# Computed band gap, density and volume per atom of crystals that contain oxygen

The table summarizes the band gap, density and volume per atom computed for 9 crystals that contain oxygen, using the PW91 method as implemented in SIESTA 5.4.2.

| crystal | band gap (eV) | density (g/cm³) | volume per atom (Å³) |
|---|---|---|---|
| TiSiO4 (F-43m) | 4.0 | 1.84 | 21.0 |
| InAgO (Cmme) | 0.0 | 6.99 | 18.9 |
| Ba2LaSbO6 (C2/m) | 3.2 | 6.26 | 16.8 |
| TaInAg2O5 (P4mm) | 0.0 | 7.29 | 15.0 |
| GeCO4 (Cc) | 3.1 | 3.29 | 12.5 |
| Nb3O7F (Cmmm) | 1.5 | 5.00 | 12.4 |
| HfGeSn2O8 (Immm) | 0.8 | 6.98 | 12.2 |
| NaNbO2 (R-3m) | 0.0 | 5.44 | 11.3 |
| Mg3ZnO4 (P4/mmm) | 2.5 | 4.26 | 9.9 |

A broad inverse correlation between band gap and density is observed, with a larger band gap mostly going together with a lower density. An exception is provided by Ba2LaSbO6 and Nb3O7F: Ba2LaSbO6 has the larger band gap (3.2 eV against 1.5 eV), yet its density is higher (6.26 g/cm³ against 5.00 g/cm³).